Here we look at 15 crystals that contain fluorine. For each one, the table gives the formation energy and effective electron mass as calculated with rVV10 using the unnamed plane-wave code.

```json
[
  {"crystal": "RbKAl2F8 (Cmmm)", "formation energy (eV/atom)": -3.51, "electron mass (mₑ)": 0.50},
  {"crystal": "Ge4NClF4 (Cm)", "formation energy (eV/atom)": -1.39, "electron mass (mₑ)": 0.60},
  {"crystal": "SnPbF4 (P4/nmm)", "formation energy (eV/atom)": -2.45, "electron mass (mₑ)": 0.67},
  {"crystal": "Ba2GeSnF8 (P4mm)", "formation energy (eV/atom)": -3.22, "electron mass (mₑ)": 0.67},
  {"crystal": "Ca2GeSnF8 (P4mm)", "formation energy (eV/atom)": -3.11, "electron mass (mₑ)": 0.72},
  {"crystal": "Sr2GeSnF8 (P4mm)", "formation energy (eV/atom)": -3.19, "electron mass (mₑ)": 0.72},
  {"crystal": "AsPN2F4 (Cm)", "formation energy (eV/atom)": -1.33, "electron mass (mₑ)": 0.87},
  {"crystal": "H2C10SO2F4 (P-1)", "formation energy (eV/atom)": -0.50, "electron mass (mₑ)": 1.03},
  {"crystal": "H2SeC10O2F4 (P-1)", "formation energy (eV/atom)": -0.46, "electron mass (mₑ)": 1.07},
  {"crystal": "H3CF (P2_1/c)", "formation energy (eV/atom)": -0.62, "electron mass (mₑ)": 1.07},
  {"crystal": "TeH2C10O2F4 (P-1)", "formation energy (eV/atom)": -0.43, "electron mass (mₑ)": 1.10},
  {"crystal": "SnAs2H22C16Br6F2 (P-1)", "formation energy (eV/atom)": -0.30, "electron mass (mₑ)": 1.59},
  {"crystal": "SiH22C16Br6N2F2 (P-1)", "formation energy (eV/atom)": -0.37, "electron mass (mₑ)": 2.15},
  {"crystal": "SnH22C16Br6N2F2 (P-1)", "formation energy (eV/atom)": -0.38, "electron mass (mₑ)": 2.24},
  {"crystal": "ZnH10C10N2F4 (P2_1/c)", "formation energy (eV/atom)": -0.57, "electron mass (mₑ)": 2.67}
]
```

Looking down the column, SnAs2H22C16Br6F2 has the highest formation energy in the table (-0.30 eV/atom), while RbKAl2F8 has the lowest (-3.51 eV/atom). As a general pattern, the formation energy tends to be higher where the effective electron mass is larger. Some crystals may not follow it. Looking closely, Sr2GeSnF8 and Ge4NClF4 do not fit the pattern. The effective electron mass is 0.72 mₑ for Sr2GeSnF8 and 0.60 mₑ for Ge4NClF4, while the formation energy is -3.19 eV/atom for Sr2GeSnF8 and -1.39 eV/atom for Ge4NClF4, so the formation energy of Sr2GeSnF8 is lower. On average, the formation energy is -0.45 eV/atom for the 8 crystals that contain carbon and -2.60 eV/atom for the remaining ones.